# Calculated electron affinity, mean nearest-neighbour distance and minimum direct gap of films that contain tellurium

We calculated the electron affinity, mean nearest-neighbour distance and minimum direct gap of 14 films that contain tellurium with PBEsol, using VASP. The values are collected below.

```
crystal,crystal structure,film,electron affinity (eV),mean nearest-neighbour distance (Å),minimum direct gap (eV)
Mg3ZnCd2Te6(010),Cm,6.8 Å,3.53,2.71,1.9
Zn2CdHg3Te6(010),Cm,6.7 Å,3.78,2.66,1.6
Zn2TeSe(11-20),P3m1,8.3 Å,3.59,2.45,1.9
ScAlTeC(11-20),R3m,15.2 Å,4.11,2.13,0.5
MgCd3Te2S2(11-20),R3m,8.7 Å,4.07,2.57,1.5
HfTeO(11-20),P3m1,8.8 Å,4.48,2.23,1.2
Te2Se(100),C2,7.2 Å,4.07,2.64,0.8
Al2TeC(11-20),R3m,7.2 Å,3.95,2.09,0.9
Sn2TeS(010),Cm,8.5 Å,3.88,2.72,0.7
Pb2TeS(11-20),R-3m,8.7 Å,3.67,2.81,1.1
IrSbTe(100),Pca2_1,6.4 Å,4.43,2.58,0.5
LiSbTe2(11-20),P-3m1,8.5 Å,4.13,2.79,0.6
CdTe(110),zinc blende,11.6 Å,3.95,2.78,1.3
CaPbTe2(11-20),R-3m,9.0 Å,3.31,3.05,1.7
```

Of all entries, HfTeO(11-20) reaches the largest electron affinity with 4.48 eV, while CaPbTe2(11-20) stays at 3.31 eV, the smallest value listed. Crystals with a larger minimum direct gap mostly have a smaller electron affinity. Compare HfTeO(11-20) and Sn2TeS(010): the minimum direct gap of HfTeO(11-20) is larger (1.2 eV against 0.7 eV), while its electron affinity of 4.48 eV is larger than the 3.88 eV of Sn2TeS(010). Likewise, MgCd3Te2S2(11-20) has a larger minimum direct gap than Pb2TeS(11-20) (1.5 eV against 1.1 eV) but an electron affinity that is larger (4.07 eV against 3.67 eV). The mean electron affinity is 3.63 eV for the 3 crystals that contain zinc and 4.00 eV for all others.